This entry collects 14 crystals that contain lithium. For each one I list the elastic constant C12 and density, calculated in VASP at the PBEsol level.

```
crystal       structure  C12 (GPa)  density (g/cm³)
LiGa2Ag         Heusler       68.4            6.713
LiNi2P2          I4/mmm       63.0            4.895
LiAgSe     half-Heusler       43.9            5.546
LiAg           I4_1/amd       42.9            6.146
LiAgF2             R-3m       37.5            5.412
LiIn3        Cu3Au type       31.1            6.494
LiInSn     half-Heusler       27.5            5.357
Li3Hg             Fm-3m       26.7            5.492
Li3Mg             Fm-3m       18.2            0.939
SrLi2PbH6        P4/mmm       16.8            4.988
CsLiS          P6_3/mmc       15.2            3.554
LiSiBSe4            I-4       13.5            4.014
Na3LiI4           P-43m       11.7            2.982
LiTaF6              R-3      -15.2            4.262
```

- As a rough rule, a higher elastic constant C12 comes with a higher density in these crystals.
- LiNi2P2 and LiIn3 do not fit the trend: elastic constant C12 63.0 GPa against 31.1 GPa, yet density 4.895 g/cm³ against 6.494 g/cm³, so the density of LiNi2P2 is lower.
- Mean elastic constant C12: 48.2 GPa over the 4 crystals that contain silver, 20.9 GPa over all others.
- Of all rows, LiGa2Ag shows the highest elastic constant C12, at 68.4 GPa. The lowest elastic constant C12 belongs to LiTaF6, at -15.2 GPa.